Point defects in crystals that contain aluminium: maximum shift of a host atom, density of states near the Fermi level and defect formation energy

This page collects calculated maximum shift of a host atom, density of states near the Fermi level and defect formation energy for 10 point defects in crystals that contain aluminium. The calculations used PBE as implemented in the unnamed code.

```json
[
  {"crystal": "Al2CuIr", "crystal structure": "Cmme", "defect": "Cu vacancy, cell of 31 atoms", "max. shift of a host atom (Å)": 0.092, "DOS within 0.4 eV of the Fermi level (states/eV per atom)": 0.1, "defect formation energy (eV)": 0.678},
  {"crystal": "AlGaPN", "crystal structure": "Pmm2", "defect": "N vacancy, cell of 31 atoms", "max. shift of a host atom (Å)": 0.247, "DOS within 0.4 eV of the Fermi level (states/eV per atom)": 0.1, "defect formation energy (eV)": 2.364},
  {"crystal": "Al3NiCu2", "crystal structure": "P2/m", "defect": "Al vacancy (site 4 of 4), cell of 23 atoms", "max. shift of a host atom (Å)": 0.166, "DOS within 0.4 eV of the Fermi level (states/eV per atom)": 0.3, "defect formation energy (eV)": 1.195},
  {"crystal": "AlCu3", "crystal structure": "Fm-3m", "defect": "Al vacancy, cell of 31 atoms", "max. shift of a host atom (Å)": 0.124, "DOS within 0.4 eV of the Fermi level (states/eV per atom)": 0.3, "defect formation energy (eV)": 1.794},
  {"crystal": "Ca3Al2Ge2", "crystal structure": "Immm", "defect": "Ca vacancy (12-fold site), cell of 34 atoms", "max. shift of a host atom (Å)": 0.104, "DOS within 0.4 eV of the Fermi level (states/eV per atom)": 0.3, "defect formation energy (eV)": 2.631},
  {"crystal": "Zn3Al5Au4", "crystal structure": "P-42m", "defect": "Au-on-Zn antisite (next to 2 Al, 4 Au and 4 Zn), cell of 24 atoms", "max. shift of a host atom (Å)": 0.081, "DOS within 0.4 eV of the Fermi level (states/eV per atom)": 0.3, "defect formation energy (eV)": 0.256},
  {"crystal": "VAl3", "crystal structure": "I4/mmm", "defect": "N interstitial, cell of 37 atoms", "max. shift of a host atom (Å)": 0.086, "DOS within 0.4 eV of the Fermi level (states/eV per atom)": 0.4, "defect formation energy (eV)": 0.405},
  {"crystal": "Zn2Al5", "crystal structure": "C2/m", "defect": "Zn-on-Al antisite (next to 10 Al and 2 Zn), cell of 35 atoms", "max. shift of a host atom (Å)": 0.016, "DOS within 0.4 eV of the Fermi level (states/eV per atom)": 0.4, "defect formation energy (eV)": 0.105},
  {"crystal": "Al2Mo", "crystal structure": "P4/mmm", "defect": "Mo vacancy, cell of 35 atoms", "max. shift of a host atom (Å)": 0.073, "DOS within 0.4 eV of the Fermi level (states/eV per atom)": 0.5, "defect formation energy (eV)": 1.722},
  {"crystal": "Ti2AlC", "crystal structure": "P6_3/mmc", "defect": "Ti vacancy, cell of 31 atoms", "max. shift of a host atom (Å)": 0.081, "DOS within 0.4 eV of the Fermi level (states/eV per atom)": 0.5, "defect formation energy (eV)": 5.566}
]
```

Of all entries, the N vacancy in AlGaPN reaches the largest maximum shift of a host atom with 0.247 Å, while the Zn-on-Al antisite in Zn2Al5 stays at 0.016 Å, the smallest value listed. Sorting by density of states near the Fermi level roughly reverses the order by maximum shift of a host atom: a higher density of states near the Fermi level mostly goes with a smaller maximum shift of a host atom. The tendency does not hold for the Al vacancy in Al3NiCu2 and the Cu vacancy in Al2CuIr. With a density of states near the Fermi level of 0.3 states/eV per atom against 0.1 states/eV per atom, the Al vacancy in Al3NiCu2 still has a maximum shift of a host atom of 0.166 Å, which is larger than the 0.092 Å of the Cu vacancy in Al2CuIr. Likewise, the Ti vacancy in Ti2AlC has a higher density of states near the Fermi level than the Zn-on-Al antisite in Zn2Al5 (0.5 states/eV per atom against 0.4 states/eV per atom) but a maximum shift of a host atom that is larger (0.081 Å against 0.016 Å).